Table of crystals of space group P6/mmm with mean nearest-neighbour distance and Debye temperature

We calculate mean nearest-neighbour distance and Debye temperature for 11 crystals of space group P6/mmm with SevenNet-l3i5, running SevenNet, and list the results below.

```
crystal,mean nearest-neighbour distance (Å),elastic Debye temperature (K)
LaFe3Si2,2.4842,351.1
InNi3Sn2,2.6340,264.1
ZrRu3B2,2.3096,438.0
SrHfCu10,2.5494,282.5
TiAl6Co6,2.4585,505.4
TiB2,1.9616,1018.1
FePdSn2,2.7297,224.0
Ni3AuSn2,2.6268,250.7
FeCoSn2,2.6222,278.4
LaCo3Si2,2.4683,416.9
Ni3Sn2Sb,2.6519,242.9
```

We see a general tendency for a larger mean nearest-neighbour distance to go with a lower Debye temperature. Compare InNi3Sn2 with Ni3AuSn2: the mean nearest-neighbour distance of InNi3Sn2 is larger (2.6340 Å against 2.6268 Å), and still its Debye temperature is higher, at 264.1 K against 250.7 K. Among these crystals, FePdSn2 shows the largest mean nearest-neighbour distance (2.7297 Å), while TiB2 shows the smallest (1.9616 Å).